Here we look at 8 films with (11-20) faces. For each one, the electron affinity, band gap and ionisation energy were computed with vdW-DF-cx, using SIESTA 5.4.2, and the results are collected in the table. The geometry of each crystal comes from an earlier relaxation with r2SCAN, a separate method.

```
crystal             crystal structure             film  electron affinity (eV)  band gap (eV)  ionisation energy (eV)
Al2GaIn2As5(11-20)                R3m            6.2 Å                    4.61           0.50                     5.1
GaInP2(11-20)                    P3m1            6.0 Å                    4.33           1.10                     5.4
InP(11-20)                   wurtzite            6.3 Å                    4.18           1.29                     5.5
Al4SbAs2P(11-20)                 P3m1            4.1 Å                    3.55           1.88                     5.4
MgZnSeS(11-20)                    R3m            8.0 Å                    3.28           2.81                     6.1
GaBN2(11-20)                     P3m1            5.7 Å                    3.22           1.98                     5.2
SiGeSn(11-20)                    P3m1  4.2 Å, H-capped                    2.92           1.99                     4.9
ScAl3N4(11-20)                   P3m1            8.0 Å                    2.32           2.54                     4.9
```

The largest electron affinity belongs to Al2GaIn2As5(11-20) (4.61 eV), the smallest to ScAl3N4(11-20) (2.32 eV). There is a tendency here, though not a strict law. A larger electron affinity generally goes with a smaller band gap. The trend breaks for MgZnSeS(11-20) and SiGeSn(11-20): MgZnSeS(11-20) has a larger electron affinity (3.28 eV, against 2.92 eV for SiGeSn(11-20)), but the band gap of MgZnSeS(11-20) is larger, at 2.81 eV against 1.99 eV. Splitting the table helps here. Crystals that contain indium, 3 in all, average 4.37 eV in electron affinity, and the rest average 3.06 eV.